## Crystals that contain hafnium compared by mean nearest-neighbour distance, density and formation energy

We take 9 crystals that contain hafnium and compare their mean nearest-neighbour distance, density and formation energy, calculated with PBEsol using VASP 6.6.1.

| crystal | structure | mean nearest-neighbour distance (Å) | density (g/cm³) | formation energy (eV/atom) |
|---|---|---|---|---|
| HfSi4C5 | P3m1 | 1.916 | 5.134 | −0.1384 |
| Hf2TiMoO8 | P-42m | 1.959 | 8.421 | −3.0200 |
| Zr3HfZn4O12 | R3 | 2.009 | 6.502 | −2.6626 |
| Sr2HfNbO6 | I4/m | 2.144 | 6.837 | −3.2054 |
| SrHf2PbO6 | P4_2/mcm | 2.176 | 9.165 | −3.0812 |
| Zr6HfTiN8 | P2/m | 2.236 | 8.022 | −1.9541 |
| HfTiGe2 | Amm2 | 2.637 | 9.131 | −0.5300 |
| Hf7NbSi8 | Pmmm | 2.685 | 9.675 | −0.5199 |
| HfTi | R-3m | 2.988 | 9.808 | 0.1131 |

Looking at density, the range runs from 5.134 g/cm³ for HfSi4C5 up to 9.808 g/cm³ for HfTi. A larger mean nearest-neighbour distance usually comes with a higher density here, with some exceptions. The trend fails for Sr2HfNbO6 and Hf2TiMoO8. Sr2HfNbO6 leads in mean nearest-neighbour distance, 2.144 Å to 1.959 Å, and yet its density of 6.837 g/cm³ is lower than the 8.421 g/cm³ of Hf2TiMoO8. The mean nearest-neighbour distance barely separates Sr2HfNbO6 (2.144 Å) from SrHf2PbO6 (2.176 Å). The density does: 6.837 g/cm³ against 9.165 g/cm³. The 4 crystals that contain titanium have a mean density of 8.845 g/cm³. For the others it is 7.463 g/cm³.

Whether all of these crystals can be made is not something these calculations show. Some exist only on paper so far.